For 12 crystals of space group P-3m1, the transverse speed of sound, bulk modulus, elastic constant C13 and Young's modulus were computed with PET-MAD-S 1.6. The program used was UPET. The table summarises the results.

```
crystal      transverse speed of sound (km/s)  bulk modulus (GPa)  C13 (GPa)  Young's modulus (GPa)
Cs2LiGaH6                                 1.8                18.0       0.23                   29.1
CsTlI2                                    1.0                12.2      10.14                   13.0
KAgBr2                                    1.4                26.2      18.40                   23.4
AgAuSn2                                   1.5                64.4      40.51                   57.8
CaAg2S2                                   2.1                61.4      45.31                   58.2
ScAg3Bi2Se6                               1.6                60.8      46.09                   52.9
YAl2N3                                    5.2               207.8      63.40                  334.2
TaAl5                                     2.3               113.9      70.10                   77.8
Ca2MgF6                                   3.3                91.5      70.35                   94.6
YIn2N3                                    3.6               167.2      82.72                  241.2
AlGa2N3                                   5.1               255.3      86.71                  408.3
SrHfB2C2                                  4.5               195.9     105.42                  395.6
```

Of the crystals in the table, SrHfB2C2 has the highest elastic constant C13, 105.42 GPa, and Cs2LiGaH6 has the lowest, 0.23 GPa. Broadly speaking, the elastic constant C13 increases with the Young's modulus in this set, so that a higher Young's modulus generally means a higher elastic constant C13. The trend does not hold for YAl2N3 and Ca2MgF6. Although the Young's modulus of YAl2N3 is higher (334.2 GPa compared with 94.6 GPa), its elastic constant C13 of 63.40 GPa is lower than the 70.35 GPa of Ca2MgF6.